Calculated values of electron affinity, surface energy and mean nearest-neighbour distance are given for 8 films with (110) faces that contain bromine. All calculations were carried out in VASP 6.6.1 at the r2SCAN level.

| crystal | crystal structure | film | electron affinity (eV) | surface energy (J/m²) | mean nearest-neighbour distance (Å) |
|---|---|---|---|---|---|
| RbKIBr(110) | P4/mmm | 13.8 Å | 1.3 | 0.1 | 3.4631 |
| Na3BrCl2(110) | I4/mmm | 11.4 Å | 1.3 | 0.2 | 2.7884 |
| CaBrCl(110) | P2/m | 10.6 Å | 2.0 | 0.3 | 2.7525 |
| CuBr(110) | zinc blende | 8.1 Å | 3.5 | 0.1 | 2.3800 |
| RbBr(110) | CsCl type | 17.3 Å | 1.1 | 0.2 | 3.5512 |
| AgBr(110) | rock salt | 14.0 Å | 4.4 | 0.4 | 2.8233 |
| Cs2PtBr6(110) | Fm-3m | 11.7 Å | 5.0 | 0.1 | 2.7685 |
| Cs2IBr(110) | P4/mmm | 9.3 Å | 1.0 | 0.1 | 3.7697 |

For most crystals in the table, a larger electron affinity is accompanied by a smaller mean nearest-neighbour distance. One deviation is found for AgBr(110) and CaBrCl(110). The electron affinity is 4.4 eV for AgBr(110) and 2.0 eV for CaBrCl(110), while the mean nearest-neighbour distance is 2.8233 Å and 2.7525 Å, so the mean nearest-neighbour distance of AgBr(110) is larger despite its larger electron affinity.